# Table of net spin moment per atom and band gap for crystals of space group Cm that contain oxygen

The following data cover 12 crystals of space group Cm that contain oxygen. Their net spin moment per atom and band gap were calculated with r2SCAN, using VASP. The structures used had previously been relaxed with PBE. These results say nothing about whether each crystal can be synthesised, and some of the structures exist only in theory.

```
crystal       net moment per atom (μB)  band gap (eV)
CdCo2O3                          1.002            0.0
Fe2BiSbO6                        1.000            1.0
BaSr2CdFe2O6                     0.627            0.0
MnH4BrClO2                       0.556            3.2
MnSnSbAsO8                       0.415            0.0
NbVWO6                           0.266            0.0
MgCuO2                           0.250            0.0
BaSrZrRuO6                       0.200            0.4
TiVO4                            0.167            0.4
MgCoO2                           0.000            1.2
Ca2Ir2SO5                        0.000            0.0
MgMnSO                           0.000            1.0
```

No clear pattern links the net spin moment per atom to the band gap in these data. For the 3 crystals that contain magnesium, the net spin moment per atom averages 0.083 μB. The remaining entries average 0.470 μB.